### Table of crystals that contain molybdenum with their computed density and mean nearest-neighbour distance

For 15 crystals that contain molybdenum we calculated the density and mean nearest-neighbour distance with r2SCAN+rVV10 in VASP 6.6.1, and the table collects the results. The mean atomic mass is not a calculated result. It follows directly from the formula.

```json
[
  {"crystal": "WMo2 (CdI2 type)", "density (g/cm³)": 13.3, "mean nearest-neighbour distance (Å)": 2.7266, "mean atomic mass (u)": 125},
  {"crystal": "ZrWMo2Te6Se2 (Pm)", "density (g/cm³)": 7.5, "mean nearest-neighbour distance (Å)": 2.6668, "mean atomic mass (u)": 116},
  {"crystal": "NbW2MoSe8 (P-6m2)", "density (g/cm³)": 7.8, "mean nearest-neighbour distance (Å)": 2.5496, "mean atomic mass (u)": 99},
  {"crystal": "MoBr3 (P6_3/mcm)", "density (g/cm³)": 4.9, "mean nearest-neighbour distance (Å)": 2.5866, "mean atomic mass (u)": 84},
  {"crystal": "WMoTeSe3 (P-3m1)", "density (g/cm³)": 8.1, "mean nearest-neighbour distance (Å)": 2.5690, "mean atomic mass (u)": 107},
  {"crystal": "WMo3Te4Se3S (Pm)", "density (g/cm³)": 7.4, "mean nearest-neighbour distance (Å)": 2.5626, "mean atomic mass (u)": 104},
  {"crystal": "NbMoSe4 (Cm)", "density (g/cm³)": 6.6, "mean nearest-neighbour distance (Å)": 2.5500, "mean atomic mass (u)": 84},
  {"crystal": "BaSrNiMoO6 (F-43m)", "density (g/cm³)": 6.3, "mean nearest-neighbour distance (Å)": 2.1088, "mean atomic mass (u)": 48},
  {"crystal": "Mo4Te4Se3S (Pm)", "density (g/cm³)": 7.1, "mean nearest-neighbour distance (Å)": 2.5700, "mean atomic mass (u)": 97},
  {"crystal": "ZrMo2S6 (Cm)", "density (g/cm³)": 4.5, "mean nearest-neighbour distance (Å)": 2.4267, "mean atomic mass (u)": 53},
  {"crystal": "NbMo2 (CdI2 type)", "density (g/cm³)": 9.6, "mean nearest-neighbour distance (Å)": 2.7584, "mean atomic mass (u)": 95},
  {"crystal": "ReMoTe4 (P-6m2)", "density (g/cm³)": 8.4, "mean nearest-neighbour distance (Å)": 2.7123, "mean atomic mass (u)": 132},
  {"crystal": "PtMo3 (Pm-3n)", "density (g/cm³)": 13.0, "mean nearest-neighbour distance (Å)": 2.5639, "mean atomic mass (u)": 121},
  {"crystal": "W3Mo5N8 (Cm)", "density (g/cm³)": 11.7, "mean nearest-neighbour distance (Å)": 2.1536, "mean atomic mass (u)": 71},
  {"crystal": "TiMoN2 (Imm2)", "density (g/cm³)": 7.3, "mean nearest-neighbour distance (Å)": 2.1494, "mean atomic mass (u)": 43}
]
```

- If you scan the mean nearest-neighbour distance column, the top value belongs to NbMo2 with 2.7584 Å and the bottom value to BaSrNiMoO6 with 2.1088 Å.
- As a rough pattern, crystals with a higher mean atomic mass also tend to have a larger mean nearest-neighbour distance, though not every pair follows it.
- Not every pair fits. For PtMo3 the mean atomic mass is 121 u and for NbMo2 it is 95 u, so PtMo3 is ahead there. Its mean nearest-neighbour distance, however, is smaller: 2.5639 Å for PtMo3, 2.7584 Å for NbMo2.